Calculated layer spacing, electron affinity, effective electron mass and effective hole mass of sheets that contain iodine

For 8 sheets that contain iodine, the layer spacing, electron affinity, effective electron mass and effective hole mass were calculated with PBE+D3(BJ) using GPAW, and the results are collected in the following table.

```
crystal,form,layer spacing (Å),electron affinity (eV),electron mass (mₑ),hole mass (mₑ)
CuI,5 layers,6.2769,2.998,0.214,0.45
PbI2,3 layers,6.9922,3.844,0.251,6.00
HgI2,2 layers,6.2820,4.500,0.286,0.74
SbAsI6,2 layers,6.7639,3.964,0.353,1.09
MgI2,2 layers,6.8531,2.722,0.424,0.67
CdI2,4 layers,6.8699,3.970,0.472,0.60
AuI,3 layers,6.9923,3.426,0.650,0.39
InTeI,2 layers,7.1106,4.157,2.475,3.01
```

As a rule, though not without exceptions, the crystals whose effective electron mass is larger are also those whose layer spacing is larger. A case that does not fit is that of SbAsI6 and PbI2. The effective electron mass is 0.353 mₑ for SbAsI6 and 0.251 mₑ for PbI2, and the layer spacing is 6.7639 Å and 6.9922 Å, so the crystal with the larger effective electron mass here has the smaller layer spacing. The largest layer spacing in the table belongs to InTeI (7.1106 Å), while CuI has the smallest (6.2769 Å).